The table below lists the minimum direct gap and electron affinity of 14 films that contain oxygen, all of which I calculated with PBE in GPAW.

| crystal | crystal structure | film | minimum direct gap (eV) | electron affinity (eV) |
|---|---|---|---|---|
| Cs2O(11-20) | R-3m | 4.3 Å | 0.8 | 1.348 |
| Ba2SO(11-20) | P3m1 | 9.2 Å | 2.1 | 1.745 |
| NbBiO4(010) | P2/c | 17.2 Å | 2.2 | 4.654 |
| TeO2(010) | P2_12_12_1 | 10.2 Å | 3.0 | 2.884 |
| HfCdO3(001) | C2/m | 21.2 Å | 2.5 | 3.637 |
| Sn3S2O4(100) | – | 7 Å, S at the surface | 0.3 | 5.818 |
| YClO(100) | P4/nmm | 3.9 Å | 5.1 | 2.275 |
| Cs3ClO(010) | Pnma | 9.0 Å | 1.2 | 1.115 |
| HfTiO4(100) | Pmma | 3.9 Å | 3.0 | 4.355 |
| TiO2(001) | rutile | 5.9 Å | 2.7 | 4.160 |
| TiSiO4(100) | Pmn2_1 | 5.7 Å | 2.9 | 4.482 |
| ZnCdO2(010) | Pmc2_1 | 18.2 Å | 0.3 | 5.169 |
| Hf2Ge3O10(001) | – | 7 Å, Hf at the surface | 1.4 | 2.423 |
| ZrHfO4(110) | I4_1/a | 7.2 Å | 3.7 | 2.333 |

Sorting the crystals by electron affinity brings no clear order into their minimum direct gap. Of the crystals listed, Sn3S2O4(100) has the largest electron affinity, 5.818 eV, and Cs3ClO(010) the smallest, 1.115 eV.